## Calculated Young's modulus and elastic constant C44 of crystals of three elements

For 9 crystals of three elements, the table gives the Young's modulus and elastic constant C44 obtained from PBEsol calculations in VASP.

<table>
<tr><th>crystal</th><th>structure</th><th>Young's modulus (GPa)</th><th>C44 (GPa)</th></tr>
<tr><td>Li3TaS4</td><td>P-43m</td><td>16.53</td><td>3.4</td></tr>
<tr><td>K2SnF6</td><td>Fm-3m</td><td>18.04</td><td>6.7</td></tr>
<tr><td>Zn2CdTe3</td><td>P6_3mc</td><td>50.91</td><td>16.1</td></tr>
<tr><td>GeSnO2</td><td>P4mm</td><td>70.74</td><td>27.3</td></tr>
<tr><td>BaCuAs</td><td>P-6m2</td><td>91.92</td><td>31.6</td></tr>
<tr><td>Al2CO</td><td>R3m</td><td>160.70</td><td>70.3</td></tr>
<tr><td>Ni2PtSi4</td><td>R-3m</td><td>184.12</td><td>86.8</td></tr>
<tr><td>TaAl2Rh</td><td>P4/mmm</td><td>201.19</td><td>115.5</td></tr>
<tr><td>HfSiSe</td><td>P4/nmm</td><td>207.30</td><td>99.0</td></tr>
</table>

The highest Young's modulus in the table belongs to HfSiSe (207.30 GPa), the lowest to Li3TaS4 (16.53 GPa). The Young's modulus and the elastic constant C44 tend to rise together: crystals with a higher Young's modulus mostly show a higher elastic constant C44. With a Young's modulus of 207.30 GPa, HfSiSe exceeds TaAl2Rh (201.19 GPa) in this respect, yet the elastic constant C44 of HfSiSe, 99.0 GPa, is lower than that of TaAl2Rh, 115.5 GPa.